Exercise: surface energy and mean nearest-neighbour distance of films that contain silicon

The surface energy and mean nearest-neighbour distance of 16 films that contain silicon are given below. These values come from calculations with SevenNet-l3i5 in SevenNet.

```
crystal         crystal structure    film  surface energy (J/m²)  mean nearest-neighbour distance (Å)
HfCo2Si2(100)              I4/mmm   5.5 Å                    2.2                                 2.33
WSiGe(100)                   I4mm   9.8 Å                    2.2                                 2.54
Si2N2O(010)                Cmc2_1   8.2 Å                    2.1                                 1.65
YFe2Si2(100)               I4/mmm   3.9 Å                    1.9                                 2.33
TaNiSi(110)          half-Heusler   7.9 Å                    1.9                                 2.40
WSi2(110)                  I4/mmm   9.0 Å                    1.7                                 2.52
TiPtSi2(100)               Pmn2_1   3.5 Å                    1.3                                 2.42
TiNiSi2(100)               Pmn2_1   9.5 Å                    1.3                                 2.41
NiSi2(100)                 I4/mcm   8.2 Å                    1.1                                 2.35
PdSi(010)                    Pnma   3.4 Å                    1.1                                 2.39
SiO2(100)                  rutile  19.0 Å                    1.0                                 1.76
LaSi(100)                    Cmcm   9.2 Å                    1.0                                 2.74
Y2Si2O7(110)                 C2/m  10.7 Å                    0.9                                 1.75
SnGeSiC(11-20)                R3m   3.8 Å                    0.9                                 2.02
Si2GeC(11-20)                 R3m   6.7 Å                    0.8                                 2.01
CaLi2Si(110)               P4/mmm   7.5 Å                    0.3                                 2.70
```

Does the mean nearest-neighbour distance follow the surface energy? For these crystals, no clear pattern emerges.